# Crystals of four elements: elastic constant C44, elastic constant C13 and elastic constant C33

Each of the 10 crystals of four elements in the table was calculated with PET-OMat-S using UPET, and the columns give their elastic constant C44, elastic constant C13 and elastic constant C33.

```
crystal      structure  C44 (GPa)  C13 (GPa)  C33 (GPa)
Ta3VWC5            R3m      208.1     221.62      521.8
Ta2Mo3CN4         P3m1      163.3     201.98      697.7
Zr2HfCN2          P3m1      158.5     146.94      395.5
CoNiSi2Ge2        R-3m       40.1     116.05      187.1
Li2ScVRh4         R-3m       51.1     102.35      213.3
Ba2ScNbO6       P4/mmm       84.5      77.66      226.1
CrFeCu4Ge2        R-3m        6.8      77.33      186.2
Cu2HgSiSe4         I-4       31.2      49.32       75.5
Al3In2SbAs4        R3m       26.6      29.27      108.9
Al4GaInSb6        P3m1       22.8      22.87       91.5
```

- Of the crystals listed, Ta3VWC5 has the highest elastic constant C44, 208.1 GPa, and CrFeCu4Ge2 the lowest, 6.8 GPa.
- The elastic constant C44 and the elastic constant C33 go roughly hand in hand: a higher elastic constant C44 usually comes with a higher elastic constant C33.
- An exception is found in Cu2HgSiSe4 and CrFeCu4Ge2, where the crystal with the higher elastic constant C44, Cu2HgSiSe4 (31.2 GPa against 6.8 GPa), has the lower elastic constant C33, 75.5 GPa against 186.2 GPa.
- The mean elastic constant C44 is 176.6 GPa for the 3 crystals that contain carbon and 37.6 GPa for all other crystals in the table.